# The density of states near the Fermi level and change in volume per atom of point defects in crystals that contain carbon

This table brings together 9 point defects in crystals that contain carbon and reports their density of states near the Fermi level and change in volume per atom, which we compute with r2SCAN in the unnamed plane-wave code.

| crystal | crystal structure | defect | DOS within 0.4 eV of the Fermi level (states/eV per atom) | change in volume (%) |
|---|---|---|---|---|
| Si5Ge3SnC3 | Cm | 16.7% P | 0.146 | -0.75 |
| TaSiC2 | P3m1 | In-doped, cell of 32 atoms | 0.169 | 2.78 |
| Re2C | P6_3/mmc | S-doped, cell of 24 atoms | 0.262 | 2.74 |
| ThAl4C4 | I4/m | Hg-doped, cell of 27 atoms | 0.267 | 2.61 |
| TaC | rock salt | 12.5% Al | 0.289 | -1.57 |
| Sc6In2CN | Fm-3m | Cd-doped, cell of 40 atoms | 0.298 | 0.00 |
| NbC | rock salt | 12.5% N | 0.313 | -0.37 |
| Ti6CN5 | C2/m | P-doped, cell of 24 atoms | 0.402 | 4.99 |
| Sc2C | CdI2 type | Lu-doped, cell of 27 atoms | 0.731 | 0.84 |

The density of states near the Fermi level varies from crystal to crystal without any evident link to the change in volume per atom. Lu-doped Sc2C has the highest density of states near the Fermi level in the table, 0.731 states/eV per atom, and Si5Ge3SnC3 with 16.7% P the lowest, 0.146 states/eV per atom.